Band gap and electron affinity across sheets that contain tellurium

Using VASP with HSE06, we computed the band gap and electron affinity of 8 sheets that contain tellurium. The table summarizes the results. Prior to these calculations, each structure was relaxed using PBE.

```
crystal       band gap (eV)  electron affinity (eV)
PtSnTe4                 0.4                    4.84
Bi2TeSe2                1.6                    4.81
Bi3SbTe3Se3             0.9                    4.79
InBi3Te3Se3             1.4                    4.72
Mg2SnTeSe6              1.6                    4.41
MnSb2Te2Se2             1.0                    4.37
CuTe2Cl                 1.8                    4.16
Ga2In2Te2SeS            2.0                    4.05
```

Crystals with a larger band gap tend to have a smaller electron affinity. Bi2TeSe2 runs against this trend: its band gap is larger than that of MnSb2Te2Se2 (1.6 eV against 1.0 eV), yet its electron affinity, at 4.81 eV, is larger than the 4.37 eV of MnSb2Te2Se2.

Averaged over the 3 entries that contain bismuth, the electron affinity is 4.77 eV. For the rest it is 4.37 eV. Of all entries, PtSnTe4 has the largest electron affinity, at 4.84 eV, and Ga2In2Te2SeS the smallest, at 4.05 eV.